Mean nearest-neighbour distance and surface energy of films that contain niobium

We calculated the mean nearest-neighbour distance and surface energy for 12 films that contain niobium, using PET-MAD-S 1.6 in UPET, and collected the results in the table that follows.

```
crystal,crystal structure,film,mean nearest-neighbour distance (Å),surface energy (J/m²)
Hf5NbC6(010),C2/m,14.7 Å,2.234,3.719
Ta2NbCN2(010),Amm2,13.8 Å,2.070,3.171
ScNbB2(100),Pmn2_1,7.9 Å,2.071,2.877
TaNbN(100),P4/nmm,6.3 Å,2.114,2.871
ZrNbN2(11-20),P-6m2,4.6 Å,2.082,2.704
TiNbAlC(11-20),P-3m1,6.1 Å,2.226,2.619
NbAlRu2(110),P4/mmm,4.4 Å,2.548,2.455
Nb2W(001),Fmmm,13.7 Å,2.742,2.140
NbVN2(11-20),P3m1,7.8 Å,1.893,1.710
ZrHfNbN3(010),Imm2,8.9 Å,2.180,1.313
TaNbTeC(100),Imm2,4.8 Å,2.245,1.132
Nb2O5(010),Pmmn,12.9 Å,1.858,0.766
```

Sorting by surface energy leaves the mean nearest-neighbour distances scattered, so for this set there is no clear link between them. Of all the crystals here, the surface energy is highest for Hf5NbC6(010) (3.719 J/m²) and lowest for Nb2O5(010) (0.766 J/m²).